### Results for crystals that contain tantalum: bulk moduli

For 12 crystals that contain tantalum, the bulk moduli were computed with the unnamed plane-wave code using PBEsol. The values are collected in the table below. Unlike the other columns, the mean atomic mass requires no calculation, since it is fixed by the formula.

| crystal | structure | mean atomic mass (u) | bulk modulus (GPa) |
|---|---|---|---|
| TaN | P6/mmm | 97.48 | 300 |
| TaRu3 | Pm-3m | 121.04 | 305 |
| TaRu | P4/mmm | 141.01 | 275 |
| BaTaO3 | Pm-3m | 73.26 | 196 |
| TaRu3 | P6_3/mmc | 121.04 | 302 |
| TaCuN2 | R-3m | 68.13 | 217 |
| TaO2F | P4_2/mmc | 57.99 | 193 |
| TaP | P-6m2 | 105.96 | 210 |
| TaO3 | Pm-3m | 57.24 | 195 |
| TaP | I4_1md | 105.96 | 218 |
| K2TaCl6 | Fm-3m | 52.43 | 15 |
| TaCo | Pm-3m | 119.94 | 197 |

A higher mean atomic mass generally goes along with a higher bulk modulus in this table. Counter to this trend, the mean atomic mass of TaCo (119.94 u) is higher than that of TaN (97.48 u), and yet the bulk modulus of TaCo (197 GPa) is lower than that of TaN (300 GPa).